Band gap, lattice parameter c, density and mean nearest-neighbour distance of crystals of space group I-42d that contain antimony

Collected here are 6 crystals of space group I-42d that contain antimony together with their band gap, lattice parameter c, density and mean nearest-neighbour distance, as calculated in VASP with HSE06.

| crystal | band gap (eV) | c (Å) | density (g/cm³) | mean nearest-neighbour distance (Å) |
|---|---|---|---|---|
| MgGeSb2 | 0.943 | 12.1594 | 4.52 | 2.6919 |
| ZnSiSb2 | 1.181 | 11.9365 | 5.08 | 2.6025 |
| CdSiSb2 | 0.938 | 12.0389 | 5.28 | 2.6469 |
| ZnGeSb2 | 0.489 | 12.1671 | 5.53 | 2.6471 |
| ZnSnSb2 | 0.502 | 12.6639 | 5.63 | 2.6977 |
| CdSnSb2 | 0.171 | 12.9854 | 5.67 | 2.8256 |

The largest lattice parameter c belongs to CdSnSb2 (12.9854 Å) and the smallest to ZnSiSb2 (11.9365 Å). The lattice parameter c and the mean nearest-neighbour distance largely go together: a larger lattice parameter c usually comes with a larger mean nearest-neighbour distance. One exception is ZnGeSb2, which has a larger lattice parameter c than MgGeSb2 (12.1671 Å against 12.1594 Å) but a smaller mean nearest-neighbour distance (2.6471 Å against 2.6919 Å). Going down the group in the series ZnSiSb2 11.9365 Å, ZnGeSb2 12.1671 Å, ZnSnSb2 12.6639 Å, the lattice parameter c increases steadily.